This table holds calculated elastic constant C12 and density for 9 crystals that contain niobium. The method is PET-OMAD-S, the program UPET.

```
crystal     structure  C12 (GPa)  density (g/cm³)
NbRhIr2        P4/mmm     187.43            16.61
TaNb             R-3m     213.38            12.52
Nb3W             R-3m     153.95            11.30
Nb2BAs       P6_3/mmc      99.83             7.72
TiNb2N3         P-3m1     157.25             7.55
Zr2NbCN2         P3m1     137.56             7.53
Ti2NbCN2         P3m1     146.30             6.39
Sr2TiNbSe6      P-3m1      51.14             5.47
Li2NbSbSe6        R-3      18.71             5.40
```

As a rule, where the density is higher, the elastic constant C12 is higher too. Nb2BAs and Ti2NbCN2 run against this: Nb2BAs has the higher density (7.72 g/cm³ against 6.39 g/cm³), yet its elastic constant C12 is lower (99.83 GPa against 146.30 GPa). The 3 crystals that contain titanium have a mean density of 6.47 g/cm³, the others one of 10.18 g/cm³. The density ranges from 5.40 g/cm³ for Li2NbSbSe6 to 16.61 g/cm³ for NbRhIr2.

Not all of these crystals need be makeable, and calculations of this kind cannot tell. Some exist only on paper.